For 12 crystals of space group P6_3/mmc, minimum direct gap, volume per atom and density were calculated with PBEsol+D3(BJ) in GPAW and are tabulated below. Mean atomic masses come directly from the formulas, not from the calculations.

```
crystal  minimum direct gap (eV)  volume per atom (Å³)  mean atomic mass (u)  density (g/cm³)
Li2S                         3.5                 14.75                 15.31            1.724
Li3N                         2.1                  8.13                  8.71            1.778
LiO                          2.3                  7.95                 11.47            2.397
MgS2                         1.0                 19.62                 29.48            2.495
LiAlO2                       3.9                  9.77                 16.48            2.802
GaS                          1.7                 20.62                 50.89            4.098
GeC                          1.0                 16.94                 42.32            4.148
AlCuO2                       2.5                  9.83                 30.63            5.175
GaSe                         0.9                 23.23                 74.35            5.314
GaCuO2                       1.6                 10.95                 41.32            6.263
AlAgO2                       2.7                 10.81                 41.71            6.409
AlAuO2                       1.7                 11.01                 63.99            9.647
```

A higher density mostly goes with a higher mean atomic mass. One case against the tendency is GaCuO2 versus GaS: density 6.263 g/cm³ against 4.098 g/cm³, but mean atomic mass 41.32 u against 50.89 u, so the mean atomic mass of GaCuO2 is lower. Despite heavier atoms, GaS is less dense than GaCuO2, since its volume per atom is 20.62 Å³ compared with 10.95 Å³ for GaCuO2. The 4 crystals that contain lithium have a mean density of 2.175 g/cm³, the others one of 5.444 g/cm³.